## Calculated minimum direct gaps of crystals that contain arsenic

These are calculated values, not measured ones: minimum direct gaps for 10 crystals that contain arsenic, computed with PW91 using Quantum ESPRESSO. These runs start from structures that had already been relaxed with PBE. The mean atomic mass is not a calculated result. It follows directly from the chemical formula.

| crystal | structure | minimum direct gap (eV) | mean atomic mass (u) |
|---|---|---|---|
| Li2BiAsF12 | P-1 | 2.77 | 33 |
| B4SbAsP2 | R3m | 1.67 | 38 |
| Al3As2P | Imm2 | 1.64 | 44 |
| GaAl3As4 | R3m | 1.04 | 56 |
| Ga7As2P5 | R3m | 0.95 | 57 |
| Mg2AsI | R3m | 0.73 | 63 |
| Al4SbAsP2 | R3m | 0.59 | 46 |
| Ga3As2P | I-4m2 | 0.51 | 65 |
| Al2SbAs | R3m | 0.37 | 63 |
| AlIn2As2P | P3m1 | 0.27 | 73 |

There is a tendency for the mean atomic mass to be lower where the minimum direct gap is larger. An exception to this is Ga7As2P5 compared with Al4SbAsP2. Its minimum direct gap is larger (0.95 eV against 0.59 eV), and still its mean atomic mass (57 u) is higher than that of Al4SbAsP2 (46 u). Of all entries, Li2BiAsF12 has the largest minimum direct gap (2.77 eV), while the minimum direct gap of AlIn2As2P is smallest (0.27 eV).